Calculations with PET-OMat-S, carried out in UPET, provide the formation energy, Poisson's ratio and volume per atom of the 14 crystals that contain cobalt listed in the table below. Whereas the other quantities were calculated, the mean atomic mass is fixed by the chemical formula.

```json
[
  {"crystal": "Ta8Co3Ni", "structure": "P422", "mean atomic mass (u)": 140, "formation energy (eV/atom)": -0.2426, "Poisson's ratio": 0.3533, "volume per atom (Å³)": 15.56},
  {"crystal": "TiCoBi", "structure": "half-Heusler", "mean atomic mass (u)": 105, "formation energy (eV/atom)": -0.2871, "Poisson's ratio": 0.2986, "volume per atom (Å³)": 18.29},
  {"crystal": "In3CoCu", "structure": "P3m1", "mean atomic mass (u)": 93, "formation energy (eV/atom)": 0.0092, "Poisson's ratio": 0.2992, "volume per atom (Å³)": 18.68},
  {"crystal": "Ta2Co9W", "structure": "R3m", "mean atomic mass (u)": 90, "formation energy (eV/atom)": -0.1969, "Poisson's ratio": 0.2772, "volume per atom (Å³)": 11.84},
  {"crystal": "CoCuAgMo", "structure": "F-43m", "mean atomic mass (u)": 82, "formation energy (eV/atom)": 0.4149, "Poisson's ratio": 0.4041, "volume per atom (Å³)": 13.78},
  {"crystal": "Fe2Co3Ag3", "structure": "P4mm", "mean atomic mass (u)": 77, "formation energy (eV/atom)": 0.2300, "Poisson's ratio": 0.3428, "volume per atom (Å³)": 13.91},
  {"crystal": "Co7Ir", "structure": "Fmmm", "mean atomic mass (u)": 76, "formation energy (eV/atom)": 0.0281, "Poisson's ratio": 0.2568, "volume per atom (Å³)": 11.41},
  {"crystal": "Co3Pd", "structure": "R-3m", "mean atomic mass (u)": 71, "formation energy (eV/atom)": 0.0811, "Poisson's ratio": 0.2942, "volume per atom (Å³)": 12.17},
  {"crystal": "Al6Co3AgPt2", "structure": "P-3m1", "mean atomic mass (u)": 70, "formation energy (eV/atom)": -0.5682, "Poisson's ratio": 0.3732, "volume per atom (Å³)": 13.49},
  {"crystal": "Fe2Co7Pd", "structure": "P3m1", "mean atomic mass (u)": 63, "formation energy (eV/atom)": 0.0667, "Poisson's ratio": 0.3386, "volume per atom (Å³)": 11.55},
  {"crystal": "CoPtSi4", "structure": "R-3m", "mean atomic mass (u)": 61, "formation energy (eV/atom)": -0.4551, "Poisson's ratio": 0.3675, "volume per atom (Å³)": 14.46},
  {"crystal": "Fe4Co5Ni", "structure": "P4/mmm", "mean atomic mass (u)": 58, "formation energy (eV/atom)": -0.0220, "Poisson's ratio": 0.3305, "volume per atom (Å³)": 11.35},
  {"crystal": "MnFe2Co", "structure": "P4/mmm", "mean atomic mass (u)": 56, "formation energy (eV/atom)": 0.0367, "Poisson's ratio": 0.3105, "volume per atom (Å³)": 11.30},
  {"crystal": "Fe3CoB4", "structure": "Pc", "mean atomic mass (u)": 34, "formation energy (eV/atom)": -0.3581, "Poisson's ratio": 0.2765, "volume per atom (Å³)": 7.94}
]
```

Of the crystals in the table, In3CoCu has the largest volume per atom (18.68 Å³) and Fe3CoB4 the smallest (7.94 Å³). As a general tendency, rather than a rule, the crystals with a higher mean atomic mass are also those with a larger volume per atom. The tendency does not hold for Ta2Co9W and CoPtSi4. The mean atomic mass is 90 u for Ta2Co9W and 61 u for CoPtSi4, but the volume per atom of Ta2Co9W, 11.84 Å³, is smaller than the 14.46 Å³ of CoPtSi4. Separating the 5 crystals that contain iron from the remainder gives mean values of the volume per atom of 11.21 Å³ and 14.41 Å³, respectively.